Calculations with PBE in VASP 6.6.1 were carried out for 15 crystals of 5 elements, and the resulting mean nearest-neighbour distance, longitudinal speed of sound and static permittivity are tabulated below.

| crystal | mean nearest-neighbour distance (Å) | longitudinal speed of sound (km/s) | static relative permittivity |
|---|---|---|---|
| CsKSnH6O6 (R3) | 1.3166 | 3.12 | 7.6 |
| TiSi2GeN4O2 (P1) | 1.7146 | 7.50 | 8.0 |
| BaTeCNCl (P2_1/m) | 2.0844 | 2.64 | 8.4 |
| CsRbNa2H4O4 (Cm) | 1.5064 | 2.54 | 9.0 |
| MgSc4ZnN4F4 (F-43m) | 2.0580 | 6.53 | 13.5 |
| MgZnSiGeO6 (R3) | 1.8647 | 7.44 | 13.7 |
| MgZnSiSnO6 (R3) | 1.8941 | 5.93 | 18.4 |
| NaZrTiBiO6 (Cm) | 1.9832 | 4.09 | 18.8 |
| ZnCdGeSnO6 (R3) | 1.9849 | 3.61 | 20.4 |
| BaCaTi4Pb2O12 (Amm2) | 1.9907 | 4.56 | 28.7 |
| KNaNbSbO6 (F-43m) | 2.1577 | 8.03 | 37.1 |
| BaSrTiSnO6 (Pmm2) | 2.1315 | 6.29 | 39.9 |
| NaTiAgWO6 (R3) | 1.9754 | 4.89 | 54.7 |
| BaSrHfTiO6 (F-43m) | 2.1792 | 6.64 | 137.1 |
| BaSr2Ti2SnO9 (P3m1) | 2.1459 | 7.06 | 367.4 |

The static permittivity ranges from 7.6 for CsKSnH6O6 to 367.4 for BaSr2Ti2SnO9. Crystals with a larger mean nearest-neighbour distance are generally found to have a higher static permittivity as well, although the trend is not followed in every case. The trend does not hold for BaTeCNCl and NaTiAgWO6: although BaTeCNCl has the larger mean nearest-neighbour distance of the two (2.0844 Å against 1.9754 Å), its static permittivity of 8.4 is lower than the 54.7 of NaTiAgWO6. Another case of this kind is found when MgSc4ZnN4F4 is compared with NaZrTiBiO6. The larger mean nearest-neighbour distance belongs to MgSc4ZnN4F4 (2.0580 Å versus 1.9832 Å), but a static permittivity of 13.5 is obtained for it, which is lower than the 18.8 of NaZrTiBiO6. The crystals BaSrTiSnO6 and BaSr2Ti2SnO9 have nearly the same mean nearest-neighbour distance (2.1315 Å and 2.1459 Å), yet their values of static permittivity differ clearly: 39.9 against 367.4. The table may be divided into the 3 crystals that contain strontium and the others. The mean static permittivity is 181.5 in the first group and 19.9 in the second.